The data cover 9 crystals of space group I-42m. Their lattice parameter c and elastic constant C11 were computed in tblite 0.8.0 at the GFN1-xTB level.

```
crystal	c (Å)	C11 (GPa)
B4AsP3	9.218	297.1
InB3P4	9.866	184.7
Si7Sn	11.336	125.6
Ge7Pb	11.829	95.6
Al4As3P	11.119	94.7
Ga4SbAs2P	11.647	86.9
In4AsP3	11.983	84.0
In4SbP3	12.144	80.5
Cu2HgI4	12.542	27.7
```

The elastic constant C11 ranges from 27.7 GPa for Cu2HgI4 to 297.1 GPa for B4AsP3. A higher elastic constant C11 tends to go with a smaller lattice parameter c. The rule does not hold for every pair. Against the trend, the lattice parameter c of Si7Sn is larger than that of Al4As3P, at 11.336 Å against 11.119 Å. This holds although the elastic constant C11 of Si7Sn is higher, at 125.6 GPa against 94.7 GPa.